## Effective hole mass and band gap of crystals that contain oxygen

The table below lists 7 crystals that contain oxygen with their effective hole mass and band gap, all calculated with optB88-vdW in SIESTA. The crystal structures were not relaxed with the same method. That step had already been done with r2SCAN.

| crystal | hole mass (mₑ) | band gap (eV) |
|---|---|---|
| Si2GeSn3O12 (P2) | 2.9 | 2.5 |
| Ba3SrCa2O6 (P-62m) | 0.9 | 2.7 |
| Lu4Ti3O12 (R-3) | 0.9 | 2.7 |
| Li4Ta3NbO12 (R3) | 2.9 | 3.6 |
| AgTcO4 (I4_1/a) | 2.1 | 1.5 |
| Sr3VPO8 (R3m) | 2.3 | 3.8 |
| MgTi2O5 (Cmcm) | 1.1 | 2.8 |

In this table, the band gap and the effective hole mass show no clear relation to each other. For the band gap, the two extremes are Sr3VPO8, at 3.8 eV, and AgTcO4, at 1.5 eV.

These calculations are silent on whether the crystals can be made in practice. Several of them may exist only on paper.